**Sheets that contain molybdenum: mean nearest-neighbour distance, energy above the bulk and layer spacing**

For 14 sheets that contain molybdenum, we calculated the mean nearest-neighbour distance, energy above the bulk and layer spacing with r2SCAN+rVV10, using VASP 6.6.1. The results are collected in the table that follows.

\begin{tabular}{lrrrr}
\hline
crystal & form & mean nearest-neighbour distance (Å) & energy above the bulk (J/m²) & layer spacing (Å) \\
\hline
Hg2MoO4 & 2 layers & 1.91 & 0.69 & 5.87 \\
MoSnSe2S2 & 2 layers & 2.49 & 0.37 & 6.06 \\
NbWMoS6 & 2 layers & 2.41 & 0.42 & 6.09 \\
NbMoS4 & 2 layers & 2.42 & 0.40 & 6.13 \\
TaMoS4 & 2 layers & 2.42 & 0.40 & 6.14 \\
ReMoS4 & 2 layers & 2.39 & 0.42 & 6.19 \\
MoSeS & 2 layers & 2.45 & 0.42 & 6.37 \\
MoPI & 2 layers & 2.56 & 0.96 & 6.38 \\
MoTeS & 2 layers & 2.52 & 0.54 & 6.73 \\
MoTeSe & 3 layers & 2.60 & 0.44 & 6.84 \\
MoO3 & 2 layers & 1.76 & 0.42 & 6.94 \\
WMo3O12 & 2 layers & 1.80 & 0.41 & 7.06 \\
MoTe2 & 4 layers & 2.72 & 0.38 & 7.12 \\
CdMoTeO6 & 2 layers & 1.86 & 0.56 & 9.03 \\
\hline
\end{tabular}

The energy above the bulk ranges from 0.37 J/m² for MoSnSe2S2 up to 0.96 J/m² for MoPI. Knowing the energy above the bulk of a crystal here tells us little about its layer spacing.